For 19 crystals of space group P3m1, Young's modulus, volume per atom and elastic constant C13 were calculated with PET-OMAD-S using UPET. The results are listed below.

| crystal | Young's modulus (GPa) | volume per atom (Å³) | C13 (GPa) |
|---|---|---|---|
| MgZn2CdTe4 | 43.6 | 30.85 | 25.53 |
| CdHg3Se2S2 | 37.9 | 26.86 | 39.12 |
| TlAu3IN | 18.2 | 26.38 | 14.30 |
| Zn3Te2Se | 64.0 | 26.11 | 30.79 |
| RbGaSbH | 39.5 | 25.67 | 14.52 |
| Si2Ge4SnPb | 75.8 | 25.48 | 30.64 |
| Ge11Pb | 79.8 | 24.18 | 29.60 |
| GaAgTeSe | 37.0 | 22.06 | 55.34 |
| Ga5InP6 | 102.0 | 20.97 | 36.30 |
| AlB5Sb6 | 126.0 | 19.36 | 47.74 |
| MgAl2GeC | 52.7 | 15.32 | 53.63 |
| ScIn2N3 | 125.9 | 15.05 | 87.53 |
| TiMoSeS | 252.7 | 15.00 | 120.01 |
| Zr2Ta2CN | 207.3 | 14.67 | 112.57 |
| V3Al2WC2 | 290.3 | 12.07 | 112.27 |
| Hf5TaCN5 | 378.1 | 11.36 | 193.91 |
| TaNbWC3 | 352.8 | 10.74 | 250.56 |
| ZrNb3Mo2N6 | 462.1 | 10.58 | 185.51 |
| Ti2NbCN2 | 401.9 | 9.91 | 177.71 |

TaNbWC3 has the highest elastic constant C13, 250.56 GPa, and TlAu3IN the lowest, 14.30 GPa. The table shows a tendency for elastic constant C13 to be lower where volume per atom is larger.

An exception: CdHg3Se2S2 has a volume per atom of 26.86 Å³ against 24.18 Å³ for Ge11Pb, so the larger value, but an elastic constant C13 of 39.12 GPa against 29.60 GPa, which is higher. The 3 entries that contain niobium have an average elastic constant C13 of 204.59 GPa, compared with 62.74 GPa for all other entries.

These calculations do not show whether all of these crystals can be made. Some exist only on paper.